We use the unnamed code with r2SCAN+rVV10 to calculate the maximum atomic spin moment and maximum gap near the Fermi level of 7 nitrogen-doped crystals. The table shows the results. For the geometry, we rely on a prior relaxation with PBEsol.

| crystal | crystal structure | defect | max. spin moment of an atom (μB) | max. gap near the Fermi level (eV) |
|---|---|---|---|---|
| ZnO | P4_2/mnm | N-doped, +3% biaxial strain in the (001) plane, cell of 32 atoms | 0.367 | 0.6 |
| SiGeO4 | C2 | N-doped, cell of 36 atoms | 0.543 | 1.9 |
| BaTaAlPbO6 | F-43m | N-doped, cell of 30 atoms | 0.606 | 2.1 |
| Li3AsO4 | Pmn2_1 | N-doped, cell of 32 atoms | 0.573 | 2.5 |
| WPbO4 | I4_1/a | N-doped, cell of 24 atoms | 0.304 | 2.6 |
| LuScSi2O7 | C2 | N-doped, cell of 33 atoms | 0.511 | 3.2 |
| ScAl3O6 | R3 | N-doped, cell of 40 atoms | 0.597 | 3.4 |

The largest maximum atomic spin moment we find is that of N-doped BaTaAlPbO6, 0.606 μB, and the smallest maximum atomic spin moment is that of N-doped WPbO4, 0.304 μB. The maximum gap near the Fermi level does not follow the maximum atomic spin moment in any clear way here. N-doped BaTaAlPbO6 and N-doped ScAl3O6 have nearly the same maximum atomic spin moment (0.606 μB and 0.597 μB), but their maximum gaps near the Fermi level differ clearly (2.1 eV and 3.4 eV).